Crystals of two elements and their c-axis phonon-limited resistivity at 300 K and density of states near the Fermi level

The c-axis phonon-limited resistivity at 300 K and density of states near the Fermi level shown here for 9 crystals of two elements were not measured but calculated, with r2SCAN as implemented in the unnamed plane-wave code.

```
crystal,structure,c-axis phonon-limited resistivity at 300 K (μΩ cm),DOS within 0.2 eV of the Fermi level (states/eV per atom)
AlNi,CsCl type,5.53,0.404
Nb3B2,P4/mbm,6.50,0.270
AlAg,R-3m,7.92,0.293
VN,P-62m,28.76,0.258
NiSb,NiAs type,10.05,0.464
AlCo,CsCl type,3.47,0.344
WMo2,P-3m1,5.36,0.495
CoRu2,P-62m,20.24,1.164
MgZr3,I4/mmm,66.61,0.780
```

The density of states near the Fermi level did not follow the c-axis phonon-limited resistivity at 300 K in any recognizable way among these crystals. Averaged over the 3 crystals that contain aluminium, the c-axis phonon-limited resistivity at 300 K was 5.64 μΩ cm, compared with 22.92 μΩ cm for the remaining crystals. Of the crystals in the table, MgZr3 had the highest c-axis phonon-limited resistivity at 300 K, at 66.61 μΩ cm, and AlCo the lowest, at 3.47 μΩ cm.